# Crystals of space group P3m1 compared by minimum direct gaps

Using VASP 6.6.1, the minimum direct gaps of 14 crystals of space group P3m1 were calculated with PBE0. The results are set out in the table below. The crystal structures had been relaxed beforehand with another method, PBEsol. The mean atomic mass follows from the formula of each crystal and is not among the calculated results. These calculations cannot tell us whether every crystal listed can be made in practice, and several exist only on paper.

| crystal | minimum direct gap (eV) | mean atomic mass (u) |
|---|---|---|
| MgZnCdO3 | 2.700 | 41.7 |
| ScAl2GaN4 | 5.126 | 28.1 |
| Al2CS | 3.962 | 24.5 |
| AlBPN | 2.925 | 20.7 |
| Zn4TeSeS2 | 1.998 | 66.5 |
| Cd4TeSeS2 | 1.501 | 90.0 |
| In2AsP | 1.540 | 83.9 |
| SiGe7 | 1.430 | 67.1 |
| CsRbZrF6 | 10.030 | 47.1 |
| Al2Ga4As5N | 0.634 | 60.1 |
| MgCdTeSe | 2.417 | 85.8 |
| Hg4TeSeS2 | 0.713 | 134.1 |
| Zn6Te3Se2S | 2.161 | 80.4 |
| CsRbSnF6 | 8.573 | 50.1 |

On the whole, the mean atomic mass is lower where the minimum direct gap is larger, though the tendency is not without exceptions. An exception is MgCdTeSe: its minimum direct gap is larger than that of Al2Ga4As5N (2.417 eV against 0.634 eV), yet its mean atomic mass is higher (85.8 u against 60.1 u). In the series Zn4TeSeS2 1.998 eV, Cd4TeSeS2 1.501 eV, Hg4TeSeS2 0.713 eV, only one element changes, moving down its group, and the minimum direct gap falls at each step.